Crystals of two elements, calculated density and volume per atom

We ran PET-MAD-S 1.6 calculations in UPET 0.3.1 for 10 crystals of two elements. The table shows the resulting density and volume per atom. The mean atomic mass is not a calculated result. It follows from the formula.

| crystal | density (g/cm³) | volume per atom (Å³) | mean atomic mass (u) |
|---|---|---|---|
| SbF3 (ReO3 type) | 3.479 | 21.3 | 44.69 |
| BeSe (P4_2/mnm) | 4.062 | 18.0 | 43.99 |
| AlSb (P6_3/mmc) | 4.409 | 28.0 | 74.37 |
| SiSn (P3m1) | 4.494 | 27.1 | 73.40 |
| GeSe2 (I-42d) | 4.548 | 28.1 | 76.86 |
| CuF (P6_3/mmc) | 5.073 | 13.5 | 41.27 |
| ZnSe (P6_3mc) | 5.268 | 22.7 | 72.18 |
| NaTl (Fd-3m) | 7.186 | 26.3 | 113.69 |
| TiMo (Imma) | 7.323 | 16.3 | 71.91 |
| CoSb2 (P2_1/c) | 8.322 | 20.1 | 100.82 |

In this table, mean atomic mass and volume per atom tend to rise together. An example against the trend: CoSb2 has a mean atomic mass of 100.82 u, SiSn one of 73.40 u. The volume per atom of CoSb2 is 20.1 Å³, which is smaller than 27.1 Å³ for SiSn.

NaTl and AlSb are another exception. NaTl has the higher mean atomic mass, with 113.69 u against 74.37 u. Yet its volume per atom is smaller, with 26.3 Å³ against 28.0 Å³. ZnSe and TiMo have nearly the same mean atomic mass, 72.18 u and 71.91 u. Their volume per atom differs clearly: 22.7 Å³ against 16.3 Å³.